This table covers 8 point defects in crystals that contain arsenic. For each of them it gives the outward shift of the neighbours, maximum shift of a host atom and defect formation energy. The values come from PBEsol calculations run in VASP.

| crystal | crystal structure | defect | mean outward shift of neighbours (Å) | max. shift of a host atom (Å) | defect formation energy (eV) |
|---|---|---|---|---|---|
| B6AsP5 | Cm | P vacancy (site 4 of 5), cell of 35 atoms | 0.1 | 0.2 | 5.921 |
| In2AsP | P-4m2 | P vacancy, cell of 31 atoms | -0.3 | 0.3 | 2.546 |
| AlGaAsP | Pmm2 | As-on-Al antisite (site 3 of 3), cell of 24 atoms | 0.1 | 0.1 | 2.475 |
| Ga2In2AsP3 | Pmm2 | As vacancy, cell of 31 atoms | -0.2 | 0.5 | 2.437 |
| Al4Ga2As5P | Cm | As-on-Al antisite (site 4 of 4), cell of 36 atoms | 0.1 | 0.1 | 2.226 |
| MoAs | P6_3/mmc | Mo vacancy (site 1 of 2), cell of 31 atoms | -0.1 | 0.1 | 1.263 |
| GaB3SbAs3 | Pmm2 | B-on-As antisite (site 2 of 3), cell of 32 atoms | -0.3 | 0.4 | 0.888 |
| Ga2In2As3P | Fmm2 | Ga-on-In antisite, −1% biaxial strain in the (010) plane, cell of 32 atoms | -0.1 | 0.1 | -0.336 |

Crystals with a larger maximum shift of a host atom mostly have a smaller outward shift of the neighbours. The P vacancy in B6AsP5 does not fit this pattern when set beside the Mo vacancy in MoAs. Its maximum shift of a host atom is larger, 0.2 Å against 0.1 Å. Its outward shift of the neighbours is larger, 0.1 Å against -0.1 Å. The defect energies assume neutral defects. Atoms added or removed are exchanged with the pure elements.